Volume per atom, elastic constant C12 and Debye temperature of crystals of space group P-3m1

This table covers 13 crystals of space group P-3m1. Its columns give the volume per atom, elastic constant C12 and Debye temperature. The numbers come from MACE-MPA-0 calculations run in MACE.

| crystal | volume per atom (Å³) | C12 (GPa) | elastic Debye temperature (K) |
|---|---|---|---|
| Ga3Ag2 | 19.6 | 55 | 104.07 |
| TiTa2Ru3 | 15.4 | 194 | 196.06 |
| ScAu2BiO4 | 16.2 | 65 | 227.99 |
| In3Ir2 | 20.0 | 89 | 242.82 |
| MgZn2Se3 | 19.8 | 45 | 311.35 |
| LuGa2InO6 | 12.0 | 125 | 462.66 |
| Hf3CN2 | 11.9 | 168 | 506.19 |
| NbMnP2 | 14.2 | 97 | 529.77 |
| Zr3HfCr2N6 | 11.4 | 85 | 548.89 |
| ZrMoN2 | 11.4 | 179 | 555.42 |
| Sr3HfTi2O9 | 12.9 | 102 | 584.84 |
| NbMo2N3 | 10.3 | 264 | 697.42 |
| HfTi2C3 | 11.0 | 117 | 729.05 |

The volume per atom and the Debye temperature tend to move in opposite directions. Where the volume per atom is larger, the Debye temperature is usually lower. A few crystals may not follow this. Take MgZn2Se3 and TiTa2Ru3 as a counterexample. Their volume per atom values are 19.8 Å³ and 15.4 Å³. Their Debye temperature values are 311.35 K and 196.06 K. So MgZn2Se3 has the larger volume per atom, but its Debye temperature is higher. The table contains 4 crystals that contain nitrogen. For these, the mean volume per atom comes to 11.2 Å³. For all others it comes to 15.7 Å³.